This table holds the lattice parameter a, maximum zone-centre phonon frequency without LO shift, formation energy and minimum optical phonon frequency of 17 crystals with the Heusler structure that contain silver, calculated with MACE-MPA-0 in MACE 0.3.16.

```
crystal   a (Å)  max. phonon at Γ, no LO shift (cm⁻¹)  formation energy (eV/atom)  min. optical phonon at Γ (cm⁻¹)
CoAg2Bi  6.7814                                109.35                       0.500                             39.9
Sc2AgAu  6.8465                                176.91                      -0.558                             41.1
AgAuPb2  7.3283                                 67.49                       0.035                             43.8
Ga2AgAu  6.6245                                112.59                      -0.037                             55.1
AgAuHg2  6.8727                                 93.91                       0.094                             61.7
Ag2AuSn  6.7900                                115.93                      -0.008                             72.0
NiAg2Sn  6.5079                                155.97                       0.159                             75.3
CuAg2Sn  6.5965                                138.55                       0.099                             78.5
InAg2Au  6.7220                                130.52                      -0.060                             80.5
LiAg2Ge  6.4166                                312.35                      -0.163                             89.3
MnAg2Sn  6.6954                                131.90                       0.132                             95.2
CoAg2Sn  6.5326                                157.89                       0.340                             96.3
AlCoAg2  6.2431                                238.22                       0.184                            120.1
ZrCu2Ag  6.3603                                168.25                      -0.080                            125.3
AlCu2Ag  6.0909                                229.16                      -0.064                            133.0
Ni2AgGe  5.9799                                190.67                       0.004                            139.3
TiNi2Ag  6.0362                                200.42                      -0.111                            145.4
```

Sorting by lattice parameter a roughly reverses the order by minimum optical phonon frequency, since larger lattice parameters a tend to come with lower minimum optical phonon frequencies. MnAg2Sn and NiAg2Sn go against this. MnAg2Sn has the larger lattice parameter a of the two, 6.6954 Å compared with 6.5079 Å, but its minimum optical phonon frequency, 95.2 cm⁻¹, is higher than the 75.3 cm⁻¹ of NiAg2Sn. I split the table: the 6 crystals that contain gold average 59.0 cm⁻¹ in minimum optical phonon frequency, the remaining ones 103.4 cm⁻¹.